For 9 crystals of space group P4/mmm, we calculate the transverse speed of sound, Grüneisen parameter and entropy at 298 K with PET-OMAD-S, running the calculations in UPET, and collect the results in the table below.

\begin{tabular}{lrrr}
\hline
crystal & transverse speed of sound (km/s) & Grüneisen parameter at 300 K & entropy at 298 K (J/(K·mol of atoms)) \\
\hline
NiCu2Hg & 2.03 & 2.32 & 36.7 \\
RbKF2 & 2.20 & 1.96 & 38.2 \\
YScSb2 & 2.44 & 1.70 & 38.3 \\
Hg2Pd & 1.42 & 1.69 & 50.0 \\
WMoSi4 & 4.48 & 1.67 & 21.2 \\
Ti2FeRe & 2.78 & 1.66 & 27.7 \\
Rb2BrCl & 1.56 & 1.58 & 51.7 \\
Mg4GeSn & 2.88 & 1.48 & 33.1 \\
K2HCl & 2.42 & 0.68 & 36.0 \\
\hline
\end{tabular}

Between Hg2Pd, at 1.42 km/s, and WMoSi4, at 4.48 km/s, lie the transverse speeds of sound of all the other crystals. The table shows an opposing tendency: a higher entropy at 298 K usually goes with a lower transverse speed of sound. With an entropy at 298 K of 38.3 J/(K·mol of atoms), YScSb2 outranks NiCu2Hg at 36.7 J/(K·mol of atoms). Its transverse speed of sound, however, comes out higher: 2.44 km/s for YScSb2 against 2.03 km/s for NiCu2Hg.